### Crystals that contain molybdenum, calculated density and volume per atom

This record gives calculated density and volume per atom for 11 crystals that contain molybdenum. The calculations were run in VASP 6.6.1 with PBE+D3(BJ). The mean atomic mass was not a result of the calculations. It followed from the chemical formula.

```
crystal             density (g/cm³)  volume per atom (Å³)  mean atomic mass (u)
Re3MoTe8 (Pm)                   9.5                 24.33                139.61
W3MoTe5Se3 (Pm)                 9.1                 23.08                126.87
Mo2TeSe3 (P3m1)                 7.4                 20.76                 92.74
Hf2MoSnS8 (P3m1)                5.6                 20.53                 69.01
W3MoSe8 (Pmm2)                  8.9                 19.84                106.60
Nb2Mo2Se5S3 (P3m1)              6.2                 19.50                 72.40
Ti2Mo2Se5S3 (P3m1)              5.6                 19.33                 64.89
NbMoSe2S2 (P-6m2)               5.9                 19.15                 68.49
TaMo3Se3S5 (Pm)                 6.5                 18.54                 72.17
Mo3SnS8 (Pmm2)                  5.0                 18.53                 55.25
VMo2Se2S4 (Cm)                  5.6                 17.57                 58.78
```

The volume per atom was largest for Re3MoTe8 (24.33 Å³) and smallest for VMo2Se2S4 (17.57 Å³). As a rule, where the mean atomic mass was higher, the volume per atom was larger too. Nb2Mo2Se5S3 and Hf2MoSnS8 went against this trend. Nb2Mo2Se5S3 had the higher mean atomic mass of the two (72.40 u against 69.01 u), yet its volume per atom was smaller: 19.50 Å³ against 20.53 Å³. The 3 crystals that contain tellurium had a mean volume per atom of 22.72 Å³, the others one of 19.12 Å³.